### Densities of states near the Fermi level across crystals of four elements

Here are 11 crystals of four elements with their densities of states near the Fermi level. The values come from PBEsol calculations run in FLEUR MaX-R8.1. These runs start from structures that r2SCAN had already relaxed. Mean atomic mass is listed for reference. It follows from the formula.

```
crystal             mean atomic mass (u)  DOS within 0.2 eV of the Fermi level (states/eV per atom)
Mg2Cd2TeS3 (Pmmm)                   62.2                                                      0.085
LiGaNi3Cu3 (Amm2)                   55.4                                                      0.542
CoNi2Mo2Si4 (P3m1)                  53.4                                                      0.464
HfTi2NiSi4 (Pm)                     55.7                                                      0.576
RuMoCN (P6_3mc)                     55.8                                                      0.753
Zr2HfTiSi4 (Pmm2)                   65.1                                                      0.442
Ti2V2SiGe (P4mm)                    49.7                                                      0.572
Al4CoPtRu2 (Cmmm)                   70.5                                                      0.401
ZrTiTaAl5 (P4/mmm)                  56.9                                                      0.398
CoNiPt2Si4 (Pm)                     77.5                                                      0.298
Ti2NbSi2Ge (P2/m)                   52.9                                                      0.544
```

Crystals with a higher mean atomic mass mostly have a lower density of states near the Fermi level, though not in every case. This does not hold for RuMoCN and CoNi2Mo2Si4, though: the mean atomic mass of RuMoCN is higher (55.8 u compared with 53.4 u), yet its density of states near the Fermi level is higher than that of CoNi2Mo2Si4 (0.753 states/eV per atom compared with 0.464 states/eV per atom).